### Debye temperature, Poisson's ratio, minimum direct gap and Young's modulus for a set of crystals of space group Imm2

For 7 crystals of space group Imm2, the table gives the Debye temperature, Poisson's ratio, minimum direct gap and Young's modulus. The calculations used PBE as implemented in VASP 6.6.1.

```
crystal    elastic Debye temperature (K)  Poisson's ratio  minimum direct gap (eV)  Young's modulus (GPa)
Mg3Se2S                              281           0.3399                     2.67                     47
BeCd2Se2S                            248           0.3197                     1.07                     60
Al3SbP2                              412           0.2592                     0.75                    100
Ga3SbP2                              346           0.2282                     0.41                    103
Ga3AsP2                              388           0.2271                     1.05                    116
B3SbP2                               737           0.1447                     0.79                    291
SiC                                  985           0.2085                     1.62                    320
```

- SiC has the highest Debye temperature, at 985 K, and BeCd2Se2S the lowest, at 248 K.
- In general, a higher Young's modulus goes with a higher Debye temperature, with some exceptions.
- BeCd2Se2S and Mg3Se2S go against this tendency. The Young's modulus of BeCd2Se2S is higher (60 GPa against 47 GPa), yet its Debye temperature is lower (248 K against 281 K).
- The Debye temperature decreases steadily down the group (B3SbP2 737 K, Al3SbP2 412 K, Ga3SbP2 346 K).